This table gives the mean nearest-neighbour distance, Young's modulus and minimum optical phonon frequency of 11 crystals of space group C2/m that contain nitrogen. The values are results of calculations with SevenNet-0 in SevenNet.

\begin{tabular}{lrrr}
\hline
crystal & mean nearest-neighbour distance (Å) & Young's modulus (GPa) & min. optical phonon at Γ (cm⁻¹) \\
\hline
Al4GaN5 & 2.01 & 389.42 & 195 \\
Sc3Ga2N5 & 2.14 & 293.05 & 150 \\
YScN2 & 2.31 & 256.00 & 143 \\
Zr6CN5 & 2.30 & 284.77 & 131 \\
Sc5In2N7 & 2.25 & 238.22 & 113 \\
ZrHfN2 & 2.27 & 281.08 & 113 \\
Zr2HfTi3N6 & 2.14 & 301.55 & 108 \\
ZrHf5N6 & 2.25 & 250.81 & 81 \\
Ti2NbN3 & 2.13 & 261.69 & 61 \\
HfTi2Nb3N6 & 2.14 & 242.62 & 31 \\
Sr2SiN2Cl2 & 2.29 & 43.01 & -71 \\
\hline
\end{tabular}

The minimum optical phonon frequency and the Young's modulus tend to rise together. Where the minimum optical phonon frequency is higher, the Young's modulus is mostly higher too. YScN2 is an exception. Its minimum optical phonon frequency is higher than that of Zr2HfTi3N6 (143 cm⁻¹ against 108 cm⁻¹). Yet its Young's modulus, 256.00 GPa, is lower than that of Zr2HfTi3N6, 301.55 GPa.

Sc5In2N7 is a further exception. Its minimum optical phonon frequency is higher than that of Ti2NbN3, 113 cm⁻¹ against 61 cm⁻¹. Yet its Young's modulus is lower, 238.22 GPa against 261.69 GPa. Of all entries, Al4GaN5 has the highest Young's modulus (389.42 GPa). At the other end stands Sr2SiN2Cl2, with 43.01 GPa.

A negative entry among the phonon frequencies marks an imaginary frequency. Its presence indicates that the structure, as given, is not stable.